# A table of calculated formation energy and volume per atom for crystals of space group R3m

For 9 crystals of space group R3m, the formation energy and volume per atom were computed at the r2SCAN level with VASP. The values are given in the table.

```
crystal      formation energy (eV/atom)  volume per atom (Å³)
NbGe2Sb                          0.1339                 20.71
CdHgTeS                         -0.4103                 30.35
Ni2SeS                          -0.3973                 14.67
Mg5Te3Se2                       -1.1958                 30.56
Ga2In3As5                       -0.3866                 26.21
TiWSiC                          -0.3501                 13.06
HgRuP2                           0.0921                 20.69
MnCdTe2                         -0.5664                 33.70
Cs3RbAu7Sn2                     -0.4188                 31.37
```

The calculations placed MnCdTe2 at the top of the range in volume per atom, with 33.70 Å³, and TiWSiC at the bottom, with 13.06 Å³. Across the table, the volume per atom mostly decreased where the formation energy increased. The tendency did not hold for NbGe2Sb compared with Ni2SeS: with a higher formation energy (0.1339 eV/atom against -0.3973 eV/atom), NbGe2Sb had a larger volume per atom, 20.71 Å³ against 14.67 Å³. Averaged over the 3 crystals that contain tellurium, the volume per atom was 31.54 Å³. The remaining crystals averaged 21.12 Å³.